The table lists band gaps for 8 crystals that contain platinum, calculated with HSE06@PBE in GPAW 26.7.0. All structures were relaxed with rVV10 before these calculations. The calculations do not produce the mean atomic mass. The formula determines it.

| crystal | structure | mean atomic mass (u) | band gap (eV) |
|---|---|---|---|
| ZrPt3Se4S4 | P2/m | 93.4 | 0.530 |
| Pt3SnSe4S4 | P2/m | 95.7 | 0.569 |
| Pt4Se3SO4 | P3m1 | 92.8 | 0.668 |
| PtSO | P3m1 | 81.0 | 1.330 |
| HfPtPbO4 | I4mm | 92.1 | 1.901 |
| PdPtTe4O10 | P-1 | 60.7 | 1.934 |
| PdPtS4O10 | P-1 | 36.9 | 2.039 |
| PdPtSe4O10 | P-1 | 48.6 | 2.212 |

As a rule, where the mean atomic mass is higher, the band gap is smaller. Compare Pt3SnSe4S4 with ZrPt3Se4S4: the mean atomic mass of Pt3SnSe4S4 is higher at 95.7 u (against 93.4 u), but its band gap of 0.569 eV is larger than the 0.530 eV of ZrPt3Se4S4. Down one group, the band gap shows no steady trend: PdPtS4O10 2.039 eV, PdPtSe4O10 2.212 eV, PdPtTe4O10 1.934 eV.